Calculated Young's modulus, linear thermal expansion coefficient at 300 K and longitudinal speed of sound for crystals of space group Cm that contain selenium

Below are Young's modulus, linear thermal expansion coefficient at 300 K and longitudinal speed of sound for 15 crystals of space group Cm that contain selenium. The values come from PBEsol calculations run in VASP.

| crystal | Young's modulus (GPa) | linear thermal expansion at 300 K (×10⁻⁶/K) | longitudinal speed of sound (km/s) |
|---|---|---|---|
| Cd4Se3S | 41.6 | 2.86 | 3.7 |
| Cd4SeS3 | 45.1 | 2.90 | 4.0 |
| Cd2SeS | 43.4 | 2.93 | 3.8 |
| Mg4Te3Se | 32.2 | 3.21 | 3.8 |
| Mg2TeSe | 33.8 | 3.45 | 4.0 |
| Cd4Te3Se | 37.1 | 3.51 | 3.3 |
| ZnCd3Se4 | 46.1 | 3.96 | 3.7 |
| MgZnSe2 | 51.8 | 4.95 | 4.4 |
| ZnCdSe2 | 53.5 | 5.07 | 3.9 |
| MgZn3Se4 | 60.9 | 5.75 | 4.3 |
| Zn3CdSe4 | 61.9 | 5.99 | 4.1 |
| Na2In2SeS3 | 72.8 | 19.15 | 4.5 |
| Tl2Bi2Te3Se | 52.3 | 19.94 | 2.8 |
| Tl2Bi2TeSe3 | 55.0 | 20.02 | 2.9 |
| Na2In2Se3S | 65.7 | 20.09 | 4.0 |

Young's modulus and linear thermal expansion coefficient at 300 K tend to rise together. A higher Young's modulus usually comes with a larger linear thermal expansion coefficient at 300 K. Cd4Se3S and Mg4Te3Se go against this. Cd4Se3S has the higher Young's modulus (41.6 GPa against 32.2 GPa), yet its linear thermal expansion coefficient at 300 K is smaller: 2.86 ×10⁻⁶/K against 3.21 ×10⁻⁶/K. 20.09 ×10⁻⁶/K for Na2In2Se3S is the largest linear thermal expansion coefficient at 300 K listed. The smallest is 2.86 ×10⁻⁶/K, for Cd4Se3S. Of the crystals listed, 7 contain cadmium. For them the linear thermal expansion coefficient at 300 K averages 3.89 ×10⁻⁶/K. The remaining crystals average 12.07 ×10⁻⁶/K.